# Effective electron mass and band gap calculated for crystals that contain aluminium

The following table gives the effective electron mass and band gap of 6 crystals that contain aluminium, as calculated in Elk 10.4.9 with LDA. Before these calculations, the structures were relaxed with r2SCAN. The mean atomic mass column follows from the chemical formula and does not depend on the calculations.

| crystal | structure | electron mass (mₑ) | band gap (eV) | mean atomic mass (u) |
|---|---|---|---|---|
| Al3SbAs2 | P3m1 | 0.090 | 0.5 | 59 |
| ScAl3N4 | Pm-3m | 0.385 | 1.9 | 23 |
| MgZrAlIr | F-43m | 1.175 | 0.9 | 84 |
| Al3InN4 | Pm-3m | 0.352 | 1.9 | 31 |
| ScAlN2 | P4/mmm | 0.205 | 0.6 | 25 |
| TaAlPt | half-Heusler | 0.128 | 0.5 | 134 |

Averaged over the 3 crystals that contain nitrogen, the band gap is 1.5 eV, compared with 0.6 eV for the rest. In most cases, a larger effective electron mass goes together with a larger band gap. Compare MgZrAlIr and Al3InN4: the effective electron mass is larger for MgZrAlIr (1.175 mₑ as opposed to 0.352 mₑ), yet the band gap of MgZrAlIr is smaller, at 0.9 eV against 1.9 eV.